Calculated density of states near the Fermi level and substitution energy of point defects in crystals that contain arsenic

Below are 15 point defects in crystals that contain arsenic with their density of states near the Fermi level and substitution energy. All values were calculated with PBEsol in GPAW.

| crystal | crystal structure | defect | DOS within 0.4 eV of the Fermi level (states/eV per atom) | substitution energy (eV) |
|---|---|---|---|---|
| RbFe2As2 | I4/mmm | K-doped, cell of 25 atoms | 0.770 | -0.013 |
| Ti2NbAs2C | P3m1 | Bi-doped, cell of 24 atoms | 0.606 | 3.430 |
| Ni2BiAs | P-6m2 | In-doped, cell of 32 atoms | 0.585 | -0.429 |
| TiNi3As4 | P-3m1 | Ta-doped, cell of 32 atoms | 0.481 | 0.900 |
| BaSrPt2As2 | P-3m1 | Lu-doped, cell of 24 atoms | 0.463 | 0.443 |
| BaPd2As2 | I4/mmm | Y-doped, cell of 25 atoms | 0.423 | -0.224 |
| Cu3AsSe4 | I-42m | Hg-doped, cell of 32 atoms | 0.395 | 0.333 |
| AgAsPI | Pmm2 | Si-doped, cell of 32 atoms | 0.343 | 0.458 |
| Re4As6S3 | R3m | Nb-doped, cell of 26 atoms | 0.278 | -0.194 |
| TaSiAs | P4/nmm | Al-doped, cell of 24 atoms | 0.242 | 0.568 |
| GaInSbAs | R3m | Sn-doped, cell of 28 atoms | 0.153 | 0.479 |
| GaIn2SbAs2 | P3m1 | Sn-doped, cell of 24 atoms | 0.149 | 0.564 |
| Ga3Sb2As | P3m1 | Mg-doped, cell of 24 atoms | 0.146 | -0.149 |
| MgCuAs | P4/nmm | Te-doped, cell of 24 atoms | 0.141 | 0.821 |
| Mg2AsH | P4/mmm | Te-doped, cell of 32 atoms | 0.066 | -0.006 |

There is no obvious link between the substitution energy and the density of states near the Fermi level here. The density of states near the Fermi level is highest for K-doped RbFe2As2, at 0.770 states/eV per atom, and lowest for Te-doped Mg2AsH, at 0.066 states/eV per atom. Averaged over the 3 crystals that contain gallium, the density of states near the Fermi level is 0.149 states/eV per atom. For the others it is 0.399 states/eV per atom. All defects here are neutral, with energies given for exchange of atoms with the pure elements.